Distance to the site's neighbours, gap between filled and empty levels and substitution energy of selenium-doped crystals that contain tellurium: calculated values

The table lists the distance to the site's neighbours, gap between filled and empty levels and substitution energy of 10 selenium-doped crystals that contain tellurium, as calculated at the PBEsol level with VASP 6.6.1.

```
crystal	crystal structure	defect	mean distance to neighbours (Å)	gap between filled and empty levels (eV)	substitution energy (eV)
MgZn2Te3	P3m1	Se-doped, cell of 24 atoms	2.51	1.17	-0.3
TiRuTe	half-Heusler	Se-doped, cell of 24 atoms	2.57	0.72	0.2
MgZnCdTe3	P6_3mc	Se-doped, cell of 36 atoms	2.60	0.96	-0.7
Mg3Ag2Te4	P-43m	Se-doped, cell of 36 atoms	2.65	0.81	-0.5
Cd3HgTe4	P-43m	Se-doped, cell of 32 atoms	2.68	0.21	-0.2
Cd2Hg4Te3S3	P3m1	Se-doped, cell of 36 atoms	2.69	0.00	0.0
BiSbTe3	–	Se-doped, sheet, cell of 20 atoms	2.84	0.76	-0.2
SnTe	rock salt	Se-doped, cell of 32 atoms	3.05	0.00	-0.2
SnPbTe2	P4/mmm	Se-doped, cell of 32 atoms	3.09	0.00	-0.2
PbTe	rock salt	Se-doped, cell of 32 atoms	3.13	0.43	-0.2
```

Where the distance to the site's neighbours is larger, the gap between filled and empty levels is mostly smaller. Se-doped PbTe goes against this: its distance to the site's neighbours is larger than that of Se-doped Cd2Hg4Te3S3 (3.13 Å against 2.69 Å), yet its gap between filled and empty levels is larger (0.43 eV against 0.00 eV). For the 3 entries that contain magnesium, the gap between filled and empty levels averages 0.98 eV. The remaining entries average 0.30 eV.

Only neutral defects are treated here, and the pure elements serve as the reservoir for exchanged atoms in the energies.